**Data set of point defects in crystals that contain germanium: distance to the site's neighbours and change in volume per atom**

Each row of the table is one of 8 point defects in crystals that contain germanium, and the columns give its distance to the site's neighbours and change in volume per atom. The numbers were calculated in GPAW with PBE.

```
crystal	crystal structure	defect	mean distance to neighbours (Å)	change in volume (%)
Si5Ge6Pb	P3m1	Bi-doped, cell of 36 atoms	2.7190	2.1
Zr2SiGeO8	I-4	Hf-doped, cell of 48 atoms	2.2197	-0.1
Ge2TeS	Pm	Sb-doped, +0.8% biaxial strain in the (001) plane, cell of 32 atoms	2.6422	0.2
Si3Ge3N8	P-6	Ce-doped, cell of 28 atoms	2.1467	6.5
GeO2	P3_221	16.7% In	2.0631	5.0
Si8Ge3Sn	P3m1	B-doped, cell of 36 atoms	2.1115	-2.7
Ge3TeSeS	Cm	Li-doped, −1.5% biaxial strain in the (11-20) plane, cell of 24 atoms	2.8720	-1.6
Si5Ge6Sn	Pmm2	Bi-doped, cell of 24 atoms	2.7931	3.6
```

The distance to the site's neighbours ranges from 2.0631 Å for GeO2 with 16.7% In to 2.8720 Å for Li-doped Ge3TeSeS. In this table the distance to the site's neighbours and the change in volume per atom show no clear relation.